For 9 crystals that contain germanium, we calculate the volume per atom and density with PBEsol, running the calculations in SIESTA, and collect the results in the table below.

| crystal | structure | volume per atom (Å³) | density (g/cm³) |
|---|---|---|---|
| MgNi2AgGe2 | Pmn2_1 | 14.9 | 7.3 |
| VGe2B | P3m1 | 15.0 | 5.7 |
| CoNi3Ge4 | Pm | 13.0 | 8.4 |
| W4Si3Ge5 | Imm2 | 14.5 | 11.3 |
| Sc2GeTe4 | I-4m2 | 28.0 | 5.7 |
| TiTaSi3Ge | C2 | 14.5 | 7.4 |
| Ge2Sn | Pnnm | 23.5 | 6.2 |
| In4GeSb2Se | I-42m | 32.5 | 5.5 |
| Au2Ge | cubic Laves | 19.2 | 13.4 |

Sort the crystals by volume per atom, and their densities mostly run the other way. Compare Au2Ge with TiTaSi3Ge. The volume per atom is larger for Au2Ge, 19.2 Å³ against 14.5 Å³, and still the density of Au2Ge is higher: 13.4 g/cm³ against 7.4 g/cm³. Although its atoms take up more room, Au2Ge is denser than TiTaSi3Ge. Density equals mean atomic mass over volume per atom, and the mean atomic mass of Au2Ge is 155.52 u, compared with 64.28 u for TiTaSi3Ge. That heavier mass explains the difference. In4GeSb2Se has the largest volume per atom in the table, 32.5 Å³, while CoNi3Ge4 has the smallest, 13.0 Å³.